The rows hold 7 crystals that contain chromium. Their formation energy and density of states near the Fermi level are calculated values, obtained with PBEsol in GPAW 26.7.0. Unlike the other values, mean atomic mass is taken directly from the formula.

```
crystal	structure	mean atomic mass (u)	formation energy (eV/atom)	DOS within 0.2 eV of the Fermi level (states/eV per atom)
ZnCr4GeC2	P-6m2	46.3	-0.12	0.83
CrMoO6	P4/mmm	30.5	-1.54	0.47
ZrTi2CrC4	C2/m	35.9	-0.57	0.44
NbCrC	P4/nmm	52.3	-0.42	0.55
SrCrO2	P4/mmm	42.9	-2.14	0.73
NbCrS4	Cmmm	45.5	-0.76	0.51
CrMoC	I-4m2	53.3	-0.02	0.68
```

The highest formation energy belongs to CrMoC (-0.02 eV/atom), and the lowest formation energy to SrCrO2 (-2.14 eV/atom). Formation energy and mean atomic mass go together, as a rule. A higher formation energy mostly comes with a higher mean atomic mass. Compare ZnCr4GeC2 with NbCrC. The formation energy is -0.12 eV/atom for ZnCr4GeC2 and -0.42 eV/atom for NbCrC. The mean atomic mass is 46.3 u and 52.3 u. So ZnCr4GeC2 has the higher formation energy and yet the lower mean atomic mass.